### Calculated surface energy and mean nearest-neighbour distance of films that contain nitrogen

What follows are 11 films that contain nitrogen with their surface energy and mean nearest-neighbour distance. Every value comes from our own SevenNet-l3i5 calculations in SevenNet.

```
crystal,crystal structure,film,surface energy (J/m²),mean nearest-neighbour distance (Å)
In2PN(11-20),R3m,7.6 Å,0.50,2.221
YGaIn2N4(010),Cm,5.4 Å,1.07,2.033
TiNbN2(11-20),P3m1,4.8 Å,1.13,1.943
Ti3CN2(100),C2/m,9.0 Å,2.76,2.028
MnCoN2(11-20),R3m,8.9 Å,1.07,1.797
Zr2NbCN2(010),Imm2,4.5 Å,1.40,2.163
AlBN2(11-20),P3m1,5.7 Å,0.35,1.551
ScN(110),rock salt,6.4 Å,2.36,2.087
Zr2HfN3(001),I4/mmm,13.7 Å,1.33,2.246
Sc5InN6(100),C2/m,4.8 Å,2.63,2.154
TiMoN(110),Imma,4.5 Å,2.19,1.980
```

Of all the entries, Zr2HfN3(001) has the largest mean nearest-neighbour distance, at 2.246 Å, and AlBN2(11-20) has the smallest, at 1.551 Å. Do not look for a trend between the surface energy and the mean nearest-neighbour distance here, because the table does not show one.